Using r2SCAN+rVV10 in the unnamed plane-wave code, we calculated the volume per atom, band gap and Young's modulus of 8 crystals that contain sulfur, and the results are collected in the table below.

| crystal | structure | volume per atom (Å³) | band gap (eV) | Young's modulus (GPa) |
|---|---|---|---|---|
| ZrWTe2S2 | P-6m2 | 22.641 | 0.000 | 24.5 |
| Zn3Hg3TeSe3S2 | P31m | 25.275 | 0.525 | 51.8 |
| MnGa2S4 | P-3m1 | 20.578 | 0.376 | 61.0 |
| ZrHf2TiS8 | P2/m | 21.755 | 0.780 | 65.9 |
| In2S3 | R-3c | 22.058 | 1.080 | 76.0 |
| CdSO4 | Pmn2_1 | 11.978 | 4.029 | 83.3 |
| W3MoS8 | P-6m2 | 18.111 | 0.951 | 102.7 |
| AlInS3 | R3c | 19.346 | 2.264 | 109.8 |

For Young's modulus, AlInS3 sits at the upper end of the table with 109.8 GPa and ZrWTe2S2 at the lower end with 24.5 GPa. A larger band gap tends to go with a higher Young's modulus in this table. One pair that breaks the pattern is Zn3Hg3TeSe3S2 and MnGa2S4. Although Zn3Hg3TeSe3S2 has a larger band gap (0.525 eV, compared with 0.376 eV for MnGa2S4), its Young's modulus is lower (51.8 GPa, compared with 61.0 GPa).